Crystals of two elements: minimum optical phonon frequency, mean nearest-neighbour distance, elastic constant C11 and elastic constant C12

Below, 16 crystals of two elements are listed together with their minimum optical phonon frequency, mean nearest-neighbour distance, elastic constant C11 and elastic constant C12. All values were obtained from calculations with PET-OMat-S in UPET.

| crystal | structure | min. optical phonon at Γ (cm⁻¹) | mean nearest-neighbour distance (Å) | C11 (GPa) | C12 (GPa) |
|---|---|---|---|---|---|
| NiSi2 | fluorite | 293.10 | 2.3509 | 180 | 123.5 |
| In4Ni | I4_1/a | 36.58 | 2.6953 | 93 | 29.1 |
| Ni5Te8 | P-3m1 | 61.98 | 2.6074 | 116 | 45.5 |
| Al2Pt | antifluorite | 216.22 | 2.5801 | 151 | 122.7 |
| WGe | WC type | 182.48 | 2.6108 | 245 | 162.1 |
| La3Al | Cu3Au type | 33.83 | 3.5199 | 51 | 28.0 |
| La2Mg17 | R-3m | 61.52 | 3.0492 | 73 | 22.5 |
| PtSi4 | P4/nbm | 98.74 | 2.5162 | 197 | 73.6 |
| AgPt3 | Cu3Au type | 109.72 | 2.8272 | 235 | 169.5 |
| Mn2Al | I4/mmm | 314.24 | 2.4128 | 370 | 129.8 |
| Ag2F | CdI2 type | 76.74 | 2.5024 | 95 | 54.8 |
| Si3Sb4 | P-43m | 70.83 | 2.6512 | 66 | 32.1 |
| La4Se3 | R-3m | 46.71 | 3.0345 | 78 | 23.1 |
| NiPt3 | Cu3Au type | 110.39 | 2.7384 | 295 | 187.8 |
| Co3Cu | R-3m | 92.14 | 2.4682 | 321 | 125.8 |
| Pt9Re | P-6m2 | 15.73 | 2.7695 | 327 | 226.8 |

A general tendency is observed for the elastic constant C12 and the elastic constant C11 to rise together. The tendency is not followed by AgPt3 and Co3Cu. Although the elastic constant C12 of AgPt3 is higher (169.5 GPa against 125.8 GPa), its elastic constant C11 is lower than that of Co3Cu (235 GPa against 321 GPa). NiPt3 and Mn2Al constitute a further case that runs counter to the tendency. The elastic constant C12 is higher for NiPt3, at 187.8 GPa versus 129.8 GPa, whereas the elastic constant C11 is lower for NiPt3 (295 GPa) than for Mn2Al (370 GPa).